Volume per atom and formation energy across crystals that contain phosphorus

We calculated the volume per atom and formation energy of 20 crystals that contain phosphorus with MACE-MPA-0, using MACE 0.3.16, and collect the values below.

| crystal | volume per atom (Å³) | formation energy (eV/atom) |
|---|---|---|
| YAl3P3N (Cm) | 19.82 | -0.8733 |
| Li4Fe4As3P (Amm2) | 14.16 | -0.4998 |
| Mn3Pt3SbP2 (P-6) | 15.96 | -0.3049 |
| In6Sb2As2PN (P1) | 27.97 | -0.0841 |
| In6AsP5 (Cm) | 26.97 | -0.1179 |
| CaZrPI (R3m) | 25.18 | -1.1032 |
| SnP (rock salt) | 21.39 | -0.0140 |
| Li3Cu3AsP (P3m1) | 14.05 | -0.3566 |
| Ni2P (P-62m) | 11.10 | -0.4928 |
| GaIn5As5P (P3m1) | 28.31 | -0.2374 |
| InB2P3 (Imm2) | 15.30 | -0.0393 |
| Al2PN (P3m1) | 15.20 | -0.7997 |
| AlGa2InP4 (R3m) | 22.25 | -0.4028 |
| AlGaIn2P4 (Cm) | 23.72 | -0.3512 |
| Ga5As4P (Imm2) | 23.04 | -0.3679 |
| In7Sb4P3 (Imm2) | 31.73 | -0.1374 |
| Sb4PClO4 (C2/m) | 19.00 | -0.9907 |
| Y2PBr3 (P4/mmm) | 30.46 | -1.6017 |
| In4As3P (Pmm2) | 28.85 | -0.2438 |
| Ga3InAs3P (Amm2) | 24.52 | -0.2989 |

Of all entries, In7Sb4P3 has the largest volume per atom, 31.73 Å³, and Ni2P the smallest, 11.10 Å³. Knowing the volume per atom of a crystal here says little about its formation energy. The volume per atom barely separates InB2P3 (15.30 Å³) from Al2PN (15.20 Å³), while the formation energy does: -0.0393 eV/atom against -0.7997 eV/atom.